**Computed minimum direct gap, ionisation energy and electron affinity of films with (010) faces**

We computed minimum direct gap, ionisation energy and electron affinity with revTPSS in VASP for 8 films with (010) faces, and the table gives the results. The structures used here had already been relaxed with PBEsol.

| crystal | crystal structure | film | minimum direct gap (eV) | ionisation energy (eV) | electron affinity (eV) |
|---|---|---|---|---|---|
| TaAlO4(010) | C2/c | 15.0 Å | 3.198 | 6.995 | 3.84 |
| Pb5SeS4(010) | Immm | 11.9 Å | 1.161 | 4.381 | 3.22 |
| Y2Sc2InN5(010) | Immm | 7.0 Å | 0.839 | 3.581 | 2.87 |
| KCSN(010) | Pbcm | 13.1 Å | 4.428 | 5.984 | 1.64 |
| AlIn2N3(010) | Imm2 | 20.3 Å | 0.586 | 5.048 | 4.51 |
| Ge5Te2Se2S(010) | Cm | 8.0 Å | 0.751 | 4.741 | 4.21 |
| Mg2SnO4(010) | Pbam | 14.7 Å | 3.239 | 6.707 | 3.54 |
| Si2GeN4(010) | P2_1/m | 7.4 Å | 1.236 | 5.845 | 4.61 |

The largest minimum direct gap in the table belongs to KCSN(010) (4.428 eV), the smallest to AlIn2N3(010) (0.586 eV). If you compare crystals two at a time, the one with the higher ionisation energy mostly also has the larger minimum direct gap. Look at TaAlO4(010) and KCSN(010) to see that the rule is not strict: TaAlO4(010) has a higher ionisation energy (6.995 eV against 5.984 eV), but a smaller minimum direct gap (3.198 eV against 4.428 eV). The same thing happens with AlIn2N3(010) and Pb5SeS4(010). Here AlIn2N3(010) has the higher ionisation energy, 5.048 eV against 4.381 eV, yet its minimum direct gap is smaller: 0.586 eV for AlIn2N3(010) and 1.161 eV for Pb5SeS4(010).